## Defect formation energy, maximum shift of a host atom and outward shift of the neighbours for a set of indium vacancies

For 13 indium vacancies, the defect formation energy, maximum shift of a host atom and outward shift of the neighbours were calculated with MACE-MPA-0 in MACE 0.3.16, and the results are collected in the table.

| crystal | crystal structure | defect | defect formation energy (eV) | max. shift of a host atom (Å) | mean outward shift of neighbours (Å) |
|---|---|---|---|---|---|
| Sc3InN4 | Cmmm | In vacancy, cell of 31 atoms | 2.775 | 0.102 | 0.088 |
| GaInCdO4 | Imma | In vacancy, cell of 27 atoms | 8.155 | 0.172 | 0.128 |
| ScInCu2O4 | P-3m1 | In vacancy, cell of 31 atoms | 5.203 | 0.173 | 0.172 |
| InBO3 | R-3c | In vacancy, cell of 39 atoms | 8.575 | 0.173 | 0.129 |
| AlGaIn2N4 | I-4 | In vacancy (site 1 of 2), +1.5% biaxial strain in the (001) plane, cell of 31 atoms | 5.241 | 0.175 | 0.112 |
| Al3InO6 | R3 | In vacancy, cell of 39 atoms | 6.928 | 0.219 | 0.059 |
| InCuAu2 | P4/mmm | In vacancy, +1% biaxial strain in the (001) plane, cell of 31 atoms | 0.658 | 0.230 | -0.110 |
| ZnIn4CdO8 | F-43m | In vacancy, cell of 27 atoms | 7.778 | 0.239 | 0.195 |
| AlGaIn2O6 | P-6m2 | In vacancy, cell of 29 atoms | 7.697 | 0.244 | 0.234 |
| GaInN2 | P3m1 | In vacancy (site 1 of 3), cell of 35 atoms | 5.318 | 0.265 | 0.127 |
| GaInO3 | R32 | In vacancy, cell of 39 atoms | 6.991 | 0.344 | 0.125 |
| AlIn5Sb6 | Pmm2 | In vacancy (site 2 of 3), cell of 23 atoms | 1.399 | 0.461 | -0.371 |
| GaIn2SbAs2 | P3m1 | In vacancy (site 4 of 4), cell of 35 atoms | 1.083 | 0.532 | -0.478 |

Crystals with a larger outward shift of the neighbours tend to have a higher defect formation energy as well. One counterexample is the In vacancy in ScInCu2O4, whose outward shift of the neighbours of 0.172 Å is larger than that of the In vacancy in GaInO3 (0.125 Å), although its defect formation energy, 5.203 eV, is lower than the 6.991 eV of the In vacancy in GaInO3.

Of the crystals in the table, the In vacancy in InBO3 has the highest defect formation energy at 8.575 eV, and the In vacancy in InCuAu2 has the lowest, at 0.658 eV. Although their outward shift of the neighbours is almost identical, at 0.129 Å for the In vacancy in InBO3 and 0.127 Å for the In vacancy in GaInN2, the two differ clearly in defect formation energy, with 8.575 eV and 5.318 eV.

Each defect is neutral, and its energy is given for exchange of atoms with the pure elements.